Fermi velocity and density of states near the Fermi level across crystals of two elements

I calculated the Fermi velocity and density of states near the Fermi level for 9 crystals of two elements with LDA, using Elk, and put the results in the table below. The crystal structures were relaxed beforehand with a different method, r2SCAN.

```
crystal,structure,mean Fermi velocity (×10⁵ m/s),DOS within 0.2 eV of the Fermi level (states/eV per atom)
Cd2Pt,antifluorite,10.52,0.31
HfPt2,I4/mmm,4.16,0.56
NbRu,Cmmm,4.04,1.05
TiMo3,Immm,5.03,0.66
AlSb,Cmcm,7.19,0.42
CdH2,fluorite,6.92,0.27
NbMo3,Cmmm,7.08,0.52
CuPt,CsCl type,2.89,1.27
NbS,zinc blende,3.82,1.26
```

CuPt has the highest density of states near the Fermi level in the table (1.27 states/eV per atom), and CdH2 has the lowest density of states near the Fermi level (0.27 states/eV per atom). Broadly, the crystals with a higher density of states near the Fermi level are the ones with a lower Fermi velocity, though there are exceptions. AlSb doesn't fit that tendency. Its density of states near the Fermi level is higher than that of CdH2 (0.42 states/eV per atom against 0.27 states/eV per atom), yet its Fermi velocity is higher (7.19 ×10⁵ m/s against 6.92 ×10⁵ m/s).